## Results for crystals of space group P3m1: longitudinal speed of sound, electron–phonon coupling constant, c-axis product of resistivity and mean free path and basal-plane phonon-limited resistivity at 300 K

The following table contains calculated values of the longitudinal speed of sound, electron–phonon coupling constant, c-axis product of resistivity and mean free path and basal-plane phonon-limited resistivity at 300 K for 13 crystals of space group P3m1. The calculations were performed in the unnamed plane-wave code with PBEsol.

```
crystal   longitudinal speed of sound (km/s)  electron–phonon coupling λ  c-axis product of resistivity and mean free path (×10⁻¹⁶ Ω m²)  basal-plane phonon-limited resistivity at 300 K (μΩ cm)
ZrHfCN                                 6.694                       0.511                                                             8.2                                                       35
AgRhRu2                                5.621                       0.630                                                            10.9                                                       13
AlCuIrRu                               5.578                       0.392                                                            11.9                                                       26
InAgAu2                                3.153                       0.329                                                            13.3                                                       10
ZrHfCO                                 6.194                       0.450                                                            13.3                                                       56
HfTiWC3                                7.092                       1.443                                                            15.7                                                       75
NbVN2                                  6.976                       0.784                                                            15.9                                                       76
NbMo2CN2                               8.586                       0.544                                                            16.8                                                       24
Al3CuPt                                5.654                       0.216                                                            19.4                                                        8
Al2RhIr                                5.095                       0.435                                                            22.3                                                       12
Al3NiPt                                5.871                       0.152                                                            23.6                                                        5
AlCuPt2                                4.649                       0.162                                                            31.0                                                        5
Hf2WCN2                                6.113                       0.644                                                            41.3                                                       35
```

At 8.586 km/s, the longitudinal speed of sound of NbMo2CN2 is the highest in this set. That of InAgAu2, at 3.153 km/s, is the lowest. The data indicate that longitudinal speed of sound and basal-plane phonon-limited resistivity at 300 K tend to increase together. A higher longitudinal speed of sound is mostly accompanied by a higher basal-plane phonon-limited resistivity at 300 K. One exception is NbMo2CN2, compared with ZrHfCO. Although the longitudinal speed of sound of NbMo2CN2 is higher (8.586 km/s against 6.194 km/s), its basal-plane phonon-limited resistivity at 300 K (24 μΩ cm) is lower than that of ZrHfCO (56 μΩ cm). The 4 crystals that contain nitrogen have a mean longitudinal speed of sound of 7.092 km/s, compared with 5.434 km/s for the remaining crystals.